The table below lists the band gap and density of 12 crystals that contain selenium, all calculated with PBE in GPAW 26.7.0. As a rule, PBE underestimates band gaps compared with measurement.

```
crystal,structure,band gap (eV),density (g/cm³)
MgZnAl4Se8,F-43m,1.49,4.408
Cd4SeS3,Amm2,0.79,4.845
Al5AgSe8,F-43m,0.34,4.620
Zn2SeS,P-6m2,0.00,5.547
Hg2SeS,R3m,0.00,7.355
ZnW6SiSe6,P-6,0.00,10.153
OsMoTe2Se2,P2/m,0.00,8.769
ZnSnSe2,I4/mcm,0.00,6.210
CoSe2,Pa-3,0.00,7.262
IrSe2,Pa-3,0.00,10.311
GeSb2Te2Se2,Pmm2,0.00,5.641
W2SeO9,P4/mmm,0.00,5.991
```

Of the crystals in the table, IrSe2 has the highest density, 10.311 g/cm³, and MgZnAl4Se8 the lowest, 4.408 g/cm³. On the whole, the density decreases as the band gap increases. Not every pair follows this. Although Cd4SeS3 has a larger band gap than Al5AgSe8 (0.79 eV against 0.34 eV), its density is higher (4.845 g/cm³ against 4.620 g/cm³).